C-axis lattice thermal conductivity at 300 K, elastic constant C44 and Poisson's ratio for crystals that contain carbon

The c-axis lattice thermal conductivity at 300 K, elastic constant C44 and Poisson's ratio given here for 9 crystals that contain carbon come from PET-OMAD-S calculations in UPET 0.3.1.

```
crystal          c-axis lattice thermal conductivity at 300 K (W/(m K))  C44 (GPa)  Poisson's ratio
SiC (P6_3mc)                                                        267        151             0.18
SiC (P3m1)                                                          220        112             0.17
Al4C3 (R-3m)                                                         19        104             0.23
TiSi2C3 (I-4m2)                                                      62         54             0.33
ZnCO3 (R-3c)                                                          5         43             0.30
CaCdC2O6 (R-3)                                                        3         35             0.34
K2PtC2 (P-3m1)                                                       15          6             0.30
K2PdC2 (P-3m1)                                                       13          5             0.31
Cs2PtC2 (P-3m1)                                                      11          3             0.33
```

The c-axis lattice thermal conductivity at 300 K ranges from 3 W/(m K) for CaCdC2O6 to 267 W/(m K) for SiC (P6_3mc). Crystals with a higher c-axis lattice thermal conductivity at 300 K mostly have a higher elastic constant C44. Against this, K2PtC2 has a higher c-axis lattice thermal conductivity at 300 K than ZnCO3 (15 W/(m K) against 5 W/(m K)) but a lower elastic constant C44 (6 GPa against 43 GPa). Averaged over the 3 crystals that contain silicon, the c-axis lattice thermal conductivity at 300 K is 183 W/(m K). Over the others it is 11 W/(m K).